**Minimum direct gaps of crystals of three elements, calculated values**

For 16 crystals of three elements, the minimum direct gaps given below were calculated at the sX-LDA level using VASP 6.6.1. Prior to these calculations, all structures were relaxed using r2SCAN. The mean atomic mass is not a calculated result but follows directly from the chemical formula.

```
crystal          structure  minimum direct gap (eV)  mean atomic mass (u)
Cd2HgTe3              P3m1                    0.573                   135
BeSnSb2              I-42d                    0.593                    93
Ba2AgSb            Heusler                    0.718                   126
TiNiGe        half-Heusler                    1.078                    60
Cd5Se4S                R3m                    1.237                    91
BeSnAs2              I-42d                    1.274                    69
Zn3CdTe4              Pmm2                    1.701                   102
Zn3CdSe4              Pmm2                    1.891                    78
Zn3CdO4               Pmm2                    1.960                    47
Zn3CdS4               Pmm2                    2.549                    55
PbTiO3    cubic perovskite                    2.691                    61
SrCu2O2           I4_1/amd                    3.535                    49
CsNbO3                P4mm                    3.718                    55
KNbO3                 P4mm                    3.761                    36
RbNbO3                P4mm                    4.009                    45
LiNbO3                P4mm                    4.059                    30
```

As a rule, though not without exception, the crystals with a larger minimum direct gap show a lower mean atomic mass. Zn3CdTe4 and TiNiGe run against this tendency. The minimum direct gap of Zn3CdTe4 is larger (1.701 eV against 1.078 eV), yet its mean atomic mass is higher (102 u against 60 u). The group series KNbO3 3.761 eV, RbNbO3 4.009 eV, CsNbO3 3.718 eV gives no uniform trend in minimum direct gap.